The values of density and lattice parameter a shown here for 10 crystals of the Cu3Au type that contain tungsten were obtained from calculations with PBE, run in VASP. The mean atomic mass in the table comes from the formula of each crystal rather than from the calculations.

| crystal | density (g/cm³) | mean atomic mass (u) | a (Å) |
|---|---|---|---|
| Cs3W | 5.15 | 145.6 | 5.7274 |
| Rb3W | 3.91 | 110.1 | 5.7187 |
| K3W | 3.08 | 75.3 | 5.4523 |
| WTe3 | 9.83 | 141.7 | 4.5743 |
| BaW3 | 14.05 | 172.2 | 4.3336 |
| Nb3W | 10.63 | 115.6 | 4.1657 |
| Ti3W | 8.10 | 81.9 | 4.0675 |
| AlW3 | 15.15 | 144.6 | 3.9871 |
| CrW3 | 16.18 | 150.9 | 3.9558 |
| CoW3 | 17.07 | 152.6 | 3.9015 |

Crystals with a higher density tend to have a smaller lattice parameter a, though not in every case. The tendency does not hold for Cs3W and K3W. Although the density of Cs3W is higher (5.15 g/cm³ compared with 3.08 g/cm³), its lattice parameter a of 5.7274 Å is larger than the 5.4523 Å of K3W. The density rises steadily along K3W 3.08 g/cm³, Rb3W 3.91 g/cm³, Cs3W 5.15 g/cm³, a series in which one element moves down its group of the periodic table.